Results for sheets that contain bismuth: effective hole mass and effective electron mass

For 7 sheets that contain bismuth, the table gives the effective hole mass and effective electron mass as we calculate them with LDA, using GPAW. A relaxation with PBE+D3(BJ) provides the crystal structures for these calculations.

```
crystal              form  hole mass (mₑ)  electron mass (mₑ)
Y2Bi2Te3Se3  single layer            0.45                0.16
Bi3SbTe3Se3  single layer            0.48                0.10
BiSb5Te6Se3  single layer            0.22                0.10
BiAsTeSe2    single layer            0.66                0.09
Bi2Te3       single layer            0.55                0.09
BiSbTe3          3 layers            0.37                0.08
Bi2TeSe2         2 layers            0.27                0.08
```

The effective hole mass does not follow the effective electron mass in any clear way in this set.